Computed band gap and electron affinity for a set of films with (10-10) faces

In this example, 11 films with (10-10) faces are compared. Their band gap and electron affinity were calculated with SCAN, using VASP 6.6.1. For the relaxation of the crystal structures, which was done before these calculations, PBEsol had been used.

```
crystal,crystal structure,film,band gap (eV),electron affinity (eV)
SiC(10-10),wurtzite,"16.0 Å, H-capped",2.91,2.229
BN(10-10),–,"9 Å, B at the surface",4.23,2.367
AlN(10-10),wurtzite,10.8 Å,3.08,2.804
Al6SeC3S2(10-10),–,"10 Å, Al at the surface",1.86,3.073
AlSb(10-10),wurtzite,3.8 Å,2.06,3.351
SiGe(10-10),wurtzite,"10.2 Å, H-capped",1.05,3.557
Ge(10-10),P6_3/mmc,"13.9 Å, H-capped",0.62,3.743
AlAs(10-10),wurtzite,17.4 Å,1.83,3.754
CdPbS2(10-10),R-3m,6.9 Å,1.44,4.296
BP(10-10),wurtzite,11.0 Å,0.76,4.471
Al6SbAs5(10-10),P31m,6.1 Å,0.95,4.516
```

When the crystals are compared in pairs, the one with the larger band gap usually has the smaller electron affinity. Not all crystals follow the trend, as AlAs(10-10) and SiGe(10-10) show. The band gap is larger for AlAs(10-10) (1.83 eV versus 1.05 eV), but the electron affinity of AlAs(10-10), 3.754 eV, is larger than that of SiGe(10-10), 3.557 eV. The smallest band gap in this set, 0.62 eV, belongs to Ge(10-10), and the largest band gap, 4.23 eV, belongs to BN(10-10).